The following 14 crystals with the zinc-blende structure were calculated with G0W0@PBE in VASP 6.6.1, and the table gives their band gaps. The input structures were relaxed with LDA prior to this work. The mean atomic mass is not a calculated quantity. It follows directly from the chemical formula.

| crystal | band gap (eV) | mean atomic mass (u) |
|---|---|---|
| CdSe | 1.4 | 95.69 |
| BeTe | 2.7 | 68.31 |
| AlSb | 1.7 | 74.37 |
| BeSe | 3.6 | 43.99 |
| SnC | 1.4 | 65.36 |
| GaP | 2.1 | 50.35 |
| CdTe | 1.6 | 120.00 |
| BN | 6.1 | 12.41 |
| BSb | 1.1 | 66.28 |
| MgO | 6.0 | 20.15 |
| GeC | 2.2 | 42.32 |
| ZnS | 3.4 | 48.72 |
| InP | 1.4 | 72.90 |
| AlN | 4.8 | 20.49 |

The mean atomic mass and the band gap broadly move in opposite directions: a higher mean atomic mass usually comes with a smaller band gap. CdTe and BSb do not follow this tendency. CdTe has the higher mean atomic mass (120.00 u against 66.28 u), but its band gap (1.6 eV) is larger than that of BSb (1.1 eV). Of the crystals listed, BN has the largest band gap, at 6.1 eV, and BSb the smallest, at 1.1 eV.